The table below lists the density of states near the Fermi level and maximum atomic spin moment of 9 gold-doped crystals, all calculated with r2SCAN in VASP 6.6.1.

```
crystal   crystal structure                      defect  DOS within 0.4 eV of the Fermi level (states/eV per atom)  max. spin moment of an atom (μB)
Ni3Pt            Cu3Au type  Au-doped, cell of 32 atoms                                                      1.140                             0.889
Fe                      fcc  Au-doped, cell of 27 atoms                                                      0.885                             2.913
VPt3                 I4/mmm  Au-doped, cell of 32 atoms                                                      0.811                             1.391
InNi3            Cu3Au type  Au-doped, cell of 32 atoms                                                      0.772                             0.393
NbCo6Mo               P-6m2  Au-doped, cell of 24 atoms                                                      0.698                             1.047
Al4CoNi3             P4/mmm  Au-doped, cell of 64 atoms                                                      0.380                             1.229
MnPt5P               P4/mmm  Au-doped, cell of 28 atoms                                                      0.362                             4.212
Al2CuO4              spinel  Au-doped, cell of 28 atoms                                                      0.276                             0.676
CoPtO2                 R-3m  Au-doped, cell of 28 atoms                                                      0.239                             0.766
```

In this table, density of states near the Fermi level and maximum atomic spin moment show no clear relation to each other. For maximum atomic spin moment, the extremes are Au-doped MnPt5P (4.212 μB), with the largest value, and Au-doped InNi3 (0.393 μB), with the smallest value.